This page gives calculated mean nearest-neighbour distance and surface energy for 13 films with (110) faces. The calculations were done in LAMMPS at the rigid-ion Morse level.

```
crystal       crystal structure    film  mean nearest-neighbour distance (Å)  surface energy (J/m²)
MgZn2O3(110)             Cmc2_1   9.7 Å                                 1.94                    1.3
BaO(110)              rock salt  11.7 Å                                 2.72                    1.0
Li2O(110)          antifluorite   8.2 Å                                 1.97                    0.9
MgZnO2(110)              P4/mmm  10.5 Å                                 2.09                    1.1
SnO2(110)                rutile   6.8 Å                                 1.98                    1.8
GeO2(110)                rutile   9.4 Å                                 1.83                    2.0
ZrTiO4(110)              Pmc2_1   7.1 Å                                 1.89                    0.8
Zn2GeO4(110)              I-42d   5.0 Å                                 1.76                    1.5
SrO(110)              rock salt   9.1 Å                                 2.53                    1.1
MgO(110)              rock salt  16.5 Å                                 2.09                    2.0
CaO(110)              rock salt  13.7 Å                                 2.36                    1.5
ZnO(110)            zinc blende   4.9 Å                                 1.91                    1.3
NiO(110)              rock salt   4.5 Å                                 2.05                    2.1
```

There is no clear pattern linking the surface energy to the mean nearest-neighbour distance in this table. Compare Li2O(110) and SnO2(110). Their mean nearest-neighbour distances are close, 1.97 Å and 1.98 Å, while their surface energies are clearly apart, 0.9 J/m² and 1.8 J/m². The surface energy ranges from 0.8 J/m² for ZrTiO4(110) up to 2.1 J/m² for NiO(110).